# Distance to the site's neighbours, change in volume per atom and maximum atomic spin moment for bismuth-doped crystals that contain oxygen

We calculated the distance to the site's neighbours, change in volume per atom and maximum atomic spin moment of 20 bismuth-doped crystals that contain oxygen. The method was PBEsol, and the program was VASP 6.6.1. The results are in the table.

```
crystal     crystal structure                                                             defect  mean distance to neighbours (Å)  change in volume (%)  max. spin moment of an atom (μB)
Zr3HfO8                  Pmm2                                         Bi-doped, cell of 24 atoms                            2.195                   3.1                             0.173
Li2TiGeO5              P4/nmm                                         Bi-doped, cell of 36 atoms                            2.123                   4.1                             0.159
BaZr2PbO6                Pmm2                                         Bi-doped, cell of 40 atoms                            2.391                   0.5                             0.273
TiVO4                 P-42_1m                                         Bi-doped, cell of 24 atoms                            2.237                   7.2                             0.781
ZrSiO4               I4_1/amd                                         Bi-doped, cell of 48 atoms                            2.037                   3.7                             0.153
Si3GeO8                  Cmmm                                         Bi-doped, cell of 48 atoms                            2.104                   5.3                             0.236
CoNiO2                   R-3m                                         Bi-doped, cell of 28 atoms                            2.223                   9.2                             0.495
MgTiB2O6                  R-3                                         Bi-doped, cell of 40 atoms                            2.213                   4.4                             0.194
Sr2TiO4                I4/mmm                                         Bi-doped, cell of 35 atoms                            2.154                   4.9                             0.209
SrFeO2                 P4/mmm                                         Bi-doped, cell of 32 atoms                            2.190                   4.6                             3.031
Mg2GeSnO6                  R3                                         Bi-doped, cell of 40 atoms                            2.212                   4.0                             0.167
TiTaO4                   Cmmm  Bi-doped, −1% biaxial strain in the (100) plane, cell of 24 atoms                            2.230                   2.0                             0.125
RbSn2P3O12                R-3                                         Bi-doped, cell of 36 atoms                            2.240                   2.5                             0.166
Ba2SnO4                I4/mmm                                         Bi-doped, cell of 35 atoms                            2.195                   2.4                             0.175
ZnCdSn2O6                  R3                                         Bi-doped, cell of 40 atoms                            2.232                   1.3                             0.144
GeFe2O4                spinel                                         Bi-doped, cell of 28 atoms                            2.180                   5.9                             3.632
Sr3HfTi2O9               Cmmm                                         Bi-doped, cell of 30 atoms                            2.172                   5.3                             0.198
HfSiO4                  F-43m                                         Bi-doped, cell of 24 atoms                            2.115                  -6.3                             0.189
LiTaGeO5                 C2/c                                         Bi-doped, cell of 32 atoms                            2.102                   3.0                             0.188
K2CdSe2O6                R-3m                                         Bi-doped, cell of 44 atoms                            2.009                   2.4                             0.198
```

The distance to the site's neighbours was largest for Bi-doped BaZr2PbO6 (2.391 Å) and smallest for Bi-doped K2CdSe2O6 (2.009 Å). No clear pattern connected distance to the site's neighbours with change in volume per atom among these crystals. The distance to the site's neighbours was almost equal for Bi-doped CoNiO2 (2.223 Å) and Bi-doped TiTaO4 (2.230 Å). The change in volume per atom was not: 9.2 % and 2.0 %. The mean distance to the site's neighbours was 2.085 Å for the 3 crystals that contain silicon. It was 2.194 Å for all other crystals.